Crystals of three elements, with calculated maximum atomic spin moments

For 20 crystals of three elements we calculated the maximum atomic spin moments with HSE06, using VASP 6.6.1, and collected the results in the table below. The structures used here are not relaxed with the same method. They were relaxed earlier with PBE. No calculation went into the mean atomic mass. It is derived from the formula of each crystal.

```
crystal,mean atomic mass (u),max. spin moment of an atom (μB)
EuTiO3 (cubic perovskite),49.6,6.67
Li2MnSn (Heusler),46.9,4.52
MnHgTe2 (P-4m2),127.7,4.49
Sc2MnS4 (spinel),39.0,4.46
K2MnTe2 (Ibam),77.7,4.45
Mn2CdTe3 (P-6m2),100.8,4.43
MnSnS3 (R3),54.0,4.39
Mn2TeO (P-6m2),63.4,4.33
LaFeO3 (cubic perovskite),48.6,4.26
AlFeF5 (Immm),25.4,3.75
VCrTe3 (R-3),97.1,3.60
CsFeTe2 (C2/c),111.0,3.57
Ga2FeSe4 (I-42m),73.0,3.50
Ga2FeTe4 (P-42m),100.8,3.48
Cd3CoS4 (Amm2),65.6,2.60
V4AlS8 (F-43m),37.5,1.43
RuPbO3 (cubic perovskite),71.3,1.36
CeClO (P4/nmm),63.9,0.98
AlFe2W (Heusler),80.6,0.96
Co3Sn2S2 (R-3m),68.3,0.52
```

The mean atomic mass and the maximum atomic spin moment do not follow each other in any clear way here.